A comparison of distance to the site's neighbours, density of states near the Fermi level and change in volume per atom in point defects in crystals that contain copper

Listed below are the distance to the site's neighbours, density of states near the Fermi level and change in volume per atom of 16 point defects in crystals that contain copper, as obtained from calculations at the r2SCAN level with the unnamed plane-wave code.

```
crystal      crystal structure                                              defect  mean distance to neighbours (Å)  DOS within 0.4 eV of the Fermi level (states/eV per atom)  change in volume (%)
Al4CuPt3                    R3                                              25% Sn                            2.744                                                        0.3                   8.1
BaZnCuAs2                I-4m2                                            11.1% Ni                            2.326                                                        0.4                  -0.5
CuRh2Si                Heusler                          Zn-doped, cell of 32 atoms                            2.524                                                        0.4                   0.3
Cu2GeS3                   Imm2                          Cd-doped, cell of 30 atoms                            2.520                                                        0.1                   3.2
CuO                   P4_2/mmc                           F-doped, cell of 32 atoms                            2.060                                                        0.6                   1.1
Al3Cu2PtIr2               Cmm2                          Mn-doped, cell of 32 atoms                            2.680                                                        0.4                   0.2
CuSn2Sb3                    Cc                          Ga-doped, cell of 36 atoms                            2.690                                                        0.2                  -1.4
SrCuO2                  P4/mmm                                            12.5% Sb                            2.057                                                        0.2                   2.8
Hf2Cu                   I4/mmm     10% Zr, −0.8% biaxial strain in the (001) plane                            3.016                                                        0.5                   0.2
Cu8Ag3AuSn4                 Cm                          Pt-doped, cell of 32 atoms                            2.785                                                        0.3                  -0.6
ThCu2Si2                I4/mmm                          La-doped, cell of 25 atoms                            3.182                                                        0.2                   0.6
Cu3Ag3Sn2                 Pmm2  16.7% Cd, −0.75% biaxial strain in the (100) plane                            2.902                                                        0.2                   1.3
BaCu4As2                  R-3m                          Sn-doped, cell of 28 atoms                            2.652                                                        0.3                   2.0
NiCu2Ag                 P2_1/m                                            12.5% Li                            2.576                                                        0.6                   0.5
Nb2Al3Cu              P6_3/mmc                                              25% Pd                            2.519                                                        0.3                   0.9
Al3Cu2                   P-3m1                          Ga-doped, cell of 30 atoms                            2.500                                                        0.2                   0.1
```

The largest distance to the site's neighbours in the table belongs to La-doped ThCu2Si2, with 3.182 Å. At the other end of the range lies SrCuO2 with 12.5% Sb, with 2.057 Å. No consistent tendency in the change in volume per atom can be read from the distance to the site's neighbours for this set of crystals. A comparison of Al4CuPt3 with 25% Sn and Pt-doped Cu8Ag3AuSn4 shows that a nearly equal distance to the site's neighbours (2.744 Å, 2.785 Å) can go with a clearly different change in volume per atom (8.1 %, -0.6 %).